This table covers 9 niobium-doped crystals. The columns give density of states near the Fermi level and substitution energy, calculated with r2SCAN in VASP.

```
crystal,crystal structure,defect,DOS within 0.4 eV of the Fermi level (states/eV per atom),substitution energy (eV)
Co3W,P6_3/mmc,"Nb-doped, cell of 24 atoms",0.60,-0.633
PtMo3,Pm-3n,"Nb-doped, cell of 32 atoms",0.96,-0.602
Ta,bcc,"Nb-doped, cell of 32 atoms",1.29,-0.018
FeNi3,Cu3Au type,"Nb-doped, cell of 32 atoms",0.61,0.000
Ti2Sn,P6_3/mmc,"Nb-doped, cell of 36 atoms",0.80,0.170
V3Pd,Pm-3n,"Nb-doped, cell of 32 atoms",1.26,0.190
TiSi2,Cmcm,"Nb-doped, cell of 30 atoms",0.28,0.370
V3Ni,Pm-3n,"Nb-doped, cell of 32 atoms",1.26,0.382
Ti4O5,I4/m,"Nb-doped, cell of 36 atoms",0.43,1.729
```

- In this table, the substitution energy does not follow the density of states near the Fermi level in any clear way.
- The substitution energy is highest for Nb-doped Ti4O5 (1.729 eV) and lowest for Nb-doped Co3W (-0.633 eV).
- For the 3 crystals that contain titanium, the substitution energy averages 0.756 eV. For the remaining crystals it averages -0.113 eV.

The defects are neutral. Their energies are for atoms exchanged with the pure elements.